Calculations with r2SCAN in the unnamed code give the bulk modulus and band gap listed below for 7 crystals of three elements.

```
crystal         structure  bulk modulus (GPa)  band gap (eV)
TaO2F            P4_2/mmc                 199            2.6
BaTaO3              Pm-3m                 195            0.0
PbZrO3               Amm2                 132            3.1
LaNbO4             I4_1/a                 117            4.7
BaLiF3   cubic perovskite                  80            7.4
Rb2NiO2            I4/mmm                  29            1.8
CsGeBr3             Pm-3m                  26            0.7
```

Of all crystals listed, BaLiF3 has the largest band gap (7.4 eV), while BaTaO3 has the smallest (0.0 eV). There is no clear tendency linking the band gap to the bulk modulus here.